Calculated longitudinal speed of sound, Young's modulus and lattice parameter a of crystals with the zinc-blende structure

The calculations covered 14 crystals with the zinc-blende structure. They were done in UPET 0.3.1 with PET-OMat-S+D3(BJ). The table records the longitudinal speed of sound, Young's modulus and lattice parameter a for each.

| crystal | longitudinal speed of sound (km/s) | Young's modulus (GPa) | a (Å) |
|---|---|---|---|
| CsF | 2.30 | 5.8 | 6.590 |
| InSb | 3.15 | 33.4 | 6.554 |
| HgTe | 2.84 | 42.5 | 6.553 |
| CdTe | 2.96 | 26.6 | 6.525 |
| GaSb | 4.03 | 76.2 | 6.130 |
| InAs | 4.00 | 66.6 | 6.116 |
| InP | 4.69 | 77.9 | 5.892 |
| CdS | 4.11 | 46.4 | 5.863 |
| AlAs | 5.82 | 100.6 | 5.670 |
| ZnSe | 4.34 | 71.8 | 5.661 |
| MgS | 6.33 | 50.0 | 5.625 |
| AlP | 7.99 | 121.1 | 5.452 |
| InN | 5.41 | 143.0 | 5.015 |
| BP | 10.99 | 352.5 | 4.502 |

- We saw a tendency in the table. Where the longitudinal speed of sound was higher, the Young's modulus was mostly higher too.
- MgS went against this. Its longitudinal speed of sound was higher than that of GaSb (6.33 km/s against 4.03 km/s). Yet its Young's modulus was lower: 50.0 GPa against 76.2 GPa.
- The mean Young's modulus was 183.8 GPa for the 3 crystals that contain phosphorus. It was 60.3 GPa for all other crystals.
- In InN 143.0 GPa, InP 77.9 GPa, InAs 66.6 GPa, InSb 33.4 GPa, one element moved down its group. The Young's modulus fell without a break.
- BP had the highest Young's modulus in the table, 352.5 GPa. CsF had the lowest, 5.8 GPa.